# Table of films with (010) faces with surface energy and mean nearest-neighbour distance

Each row of the table is one of 15 films with (010) faces. The columns give the surface energy and mean nearest-neighbour distance. These are results of PET-OMAD-S calculations in UPET.

```
crystal        crystal structure    film  surface energy (J/m²)  mean nearest-neighbour distance (Å)
LaAu(010)                   Cmcm   5.7 Å                    0.6                               3.1032
ZrSn2(010)                  Fddd   9.7 Å                    1.3                               2.9286
TaNb(010)                   Cmmm  13.9 Å                    2.3                               2.7833
TiTaAl4(010)                Amm2   5.9 Å                    1.9                               2.7318
Ti2TaMo3(010)               Cmmm   4.6 Å                    2.3                               2.6010
ZnSb(010)                   Pbca  11.5 Å                    0.4                               2.5928
In2Cu(010)                  C2/m   3.5 Å                    0.8                               2.5663
HfTiSi2(010)              Pmn2_1  19.9 Å                    2.5                               2.5039
PtGe2(010)                  Pnnm   9.3 Å                    1.2                               2.4689
AuSe(010)                   C2/m   3.7 Å                    0.6                               2.4162
WP2(010)                  Cmc2_1  11.1 Å                    1.4                               2.2736
Ca2PbO4(010)                Pbam  14.9 Å                    1.1                               2.2109
HfTiC2(010)                 Pmmn   4.5 Å                    1.9                               2.1217
TiO2(010)                 P2_1/c   9.7 Å                    2.2                               1.8727
Si2GeN4(010)              P2_1/m   5.9 Å                    2.5                               1.6894
```

Compare the surface energy with the mean nearest-neighbour distance. No clear pattern appears. Take the 5 crystals that contain titanium. Their surface energies average 2.2 J/m². The remaining crystals average 1.2 J/m².